# Results for films with (010) faces: density of states near the Fermi level and work function

The table lists density of states near the Fermi level and work function for 10 films with (010) faces. All values were calculated with r2SCAN in VASP 6.6.1. Before these calculations, all crystal structures had been relaxed with PBEsol.

```
crystal	crystal structure	film	DOS within 0.2 eV of the Fermi level (states/eV per atom)	work function (eV)
Ni2SiGe(010)	Pmc2_1	16.9 Å	0.401	4.42
WMo(010)	Cmme	8.9 Å	0.743	4.75
NiPdSi2(010)	Pmn2_1	16.1 Å	0.378	4.85
VNi2(010)	Immm	5.3 Å	1.548	4.48
HfPtSi2(010)	Pmc2_1	13.6 Å	0.498	3.48
Al2CoNi(010)	Pmc2_1	14.8 Å	0.524	4.37
IrWO4(010)	Cmmm	10.0 Å	0.347	4.62
PtIr(010)	–	8 Å, Ir at the surface	1.275	5.61
Pt2Te3Se(010)	Cm	6.0 Å	0.425	5.08
InAgBi(010)	Imm2	8.4 Å	0.521	4.06
```

No clear link between work function and density of states near the Fermi level appears in these data.